**Lattice parameter a and density of crystals with the bcc structure**

For 9 crystals with the bcc structure, the table gives the lattice parameter a and density. These values come from calculations with B3LYP, carried out in VASP.

<table>
<tr><th>crystal</th><th>a (Å)</th><th>density (g/cm³)</th></tr>
<tr><td>Ti</td><td>3.261</td><td>4.59</td></tr>
<tr><td>Hf</td><td>3.550</td><td>13.25</td></tr>
<tr><td>W</td><td>3.189</td><td>18.82</td></tr>
<tr><td>Au</td><td>3.360</td><td>17.25</td></tr>
<tr><td>Al</td><td>3.273</td><td>2.55</td></tr>
<tr><td>Sb</td><td>3.828</td><td>7.21</td></tr>
<tr><td>Zn</td><td>3.198</td><td>6.64</td></tr>
<tr><td>Bi</td><td>4.009</td><td>10.77</td></tr>
<tr><td>Li</td><td>3.432</td><td>0.57</td></tr>
</table>

Knowing the lattice parameter a of a crystal in this table tells us little about its density. With lattice parameters a of 3.189 Å and 3.198 Å, W and Zn are nearly level, whereas their densities of 18.82 g/cm³ and 6.64 g/cm³ are not.